### Crystals of two elements: band gaps

The following table contains calculated values of the band gaps for 16 crystals of two elements. The calculations were carried out in SIESTA with PBEsol+D3(BJ). All calculations were performed on structures previously relaxed with PBEsol. The mean atomic mass is included for reference. It is obtained from the formula, not from the calculations.

\begin{tabular}{lrrr}
\hline
crystal & structure & mean atomic mass (u) & band gap (eV) \\
\hline
Sr2Ge & Pnma & 82.62 & 0.34 \\
SnO2 & I4/m & 50.24 & 1.82 \\
Sb2O3 & Pccn & 58.30 & 1.84 \\
SiO2 & C222\_1 & 20.03 & 5.81 \\
Sn3N4 & P6\_3/m & 58.88 & 0.16 \\
Sr2Pb & Pnma & 127.48 & 0.00 \\
ZnS & P6\_3mc & 48.72 & 2.42 \\
Si3N4 & P6\_3/m & 20.04 & 4.00 \\
Sr2Si & Pnma & 67.78 & 0.27 \\
SiC & P3m1 & 20.05 & 1.88 \\
GeO2 & C2/c & 34.88 & 3.49 \\
InSb & wurtzite & 118.29 & 0.00 \\
Ge3N4 & P6\_3/m & 39.13 & 1.96 \\
SnO2 & rutile & 50.24 & 0.67 \\
MgSe & wurtzite & 51.64 & 2.67 \\
Al2O3 & C2/m & 20.39 & 4.38 \\
\hline
\end{tabular}

A higher mean atomic mass tends to go with a smaller band gap in this table. An exception is found in MgSe and SiC: MgSe has the higher mean atomic mass of the two (51.64 u against 20.05 u), yet its band gap is larger than that of SiC (2.67 eV against 1.88 eV). Along Si3N4 4.00 eV, Ge3N4 1.96 eV, Sn3N4 0.16 eV, where only one element moves down its group, each step is accompanied by a fall in the band gap.

The band gaps given here were calculated with PBEsol+D3(BJ) and are therefore usually smaller than measured ones.